We calculated the Debye temperature and mean nearest-neighbour distance of 10 crystals of space group C2/m using SevenNet-0 as implemented in SevenNet. The table below collects the values.

```
crystal	elastic Debye temperature (K)	mean nearest-neighbour distance (Å)
Cs2AgAuO2	102	2.38
ReW7	183	2.73
Zn6Te5Se	192	2.79
Sn4Te2SeS	194	3.02
TiCu	255	2.48
SnPb2O6	287	2.12
HfRuPb2O6	346	2.14
TaZn2N3	363	2.13
Hf6SiSnO16	481	2.01
TiTaNbO6	482	1.99
```

The highest Debye temperature belonged to TiTaNbO6 (482 K), the lowest to Cs2AgAuO2 (102 K). Crystals with a larger mean nearest-neighbour distance mostly had a lower Debye temperature. Not every pair followed this tendency. Sn4Te2SeS had the larger mean nearest-neighbour distance (3.02 Å against 2.38 Å for Cs2AgAuO2), yet its Debye temperature was higher: 194 K against 102 K.